**Calculated mean nearest-neighbour distance and density: crystals that contain nickel**

The table lists mean nearest-neighbour distance and density for 17 crystals that contain nickel, calculated with MS2 in GPAW. The column of mean atomic mass follows directly from each formula.

| crystal | structure | mean nearest-neighbour distance (Å) | mean atomic mass (u) | density (g/cm³) |
|---|---|---|---|---|
| LuNi2Sn | Heusler | 2.7243 | 102.8 | 11.0 |
| HfNiSn | half-Heusler | 2.6128 | 118.6 | 10.8 |
| NiCu | P4/mmm | 2.4559 | 61.1 | 9.4 |
| Ni3IrSi2Ge2 | Pm | 2.3300 | 71.2 | 9.0 |
| LuNi2B2C | I4/mmm | 1.8290 | 54.3 | 8.8 |
| CoNi2Ge6 | I4/mmm | 2.4239 | 68.0 | 7.6 |
| TiNiSn | half-Heusler | 2.5444 | 75.1 | 7.4 |
| CoNi3Si2Ge2 | Pm | 2.2855 | 54.6 | 7.3 |
| TiNiGe | Pnma | 2.4264 | 59.7 | 7.3 |
| YNiSb | half-Heusler | 2.7199 | 89.8 | 7.2 |
| Al2NiRu | Heusler | 2.5335 | 53.4 | 7.1 |
| NiWSi4 | C2/m | 2.3605 | 59.1 | 7.0 |
| ScNiSb | half-Heusler | 2.6169 | 75.1 | 6.8 |
| Ni3S2 | R32 | 2.2354 | 48.0 | 6.1 |
| NiRuSi4 | C2/m | 2.3380 | 45.4 | 5.5 |
| Sr2NiTeO6 | C2/m | 2.0328 | 45.8 | 5.2 |
| CoNi2Si6 | I4/mmm | 2.3094 | 38.3 | 5.0 |

Mean nearest-neighbour distance: maximum 2.7243 Å (LuNi2Sn), minimum 1.8290 Å (LuNi2B2C). The table shows a tendency toward a larger mean nearest-neighbour distance in crystals with a higher mean atomic mass. One exception: Ni3IrSi2Ge2, with mean atomic mass 71.2 u, has a mean nearest-neighbour distance of 2.3300 Å, while Al2NiRu, with mean atomic mass 53.4 u, has 2.5335 Å. So Ni3IrSi2Ge2 has the higher mean atomic mass but its mean nearest-neighbour distance is smaller. The same departure occurs for LuNi2B2C relative to NiRuSi4: with mean atomic mass at 54.3 u against 45.4 u, the mean nearest-neighbour distance of LuNi2B2C is smaller, at 1.8290 Å against 2.3380 Å. The mean atomic mass of LuNi2B2C (54.3 u) is close to that of CoNi3Si2Ge2 (54.6 u). Their mean nearest-neighbour distances differ clearly: 1.8290 Å against 2.2855 Å. Whether each crystal can be synthesized is not established by these calculations, and some are known only on paper.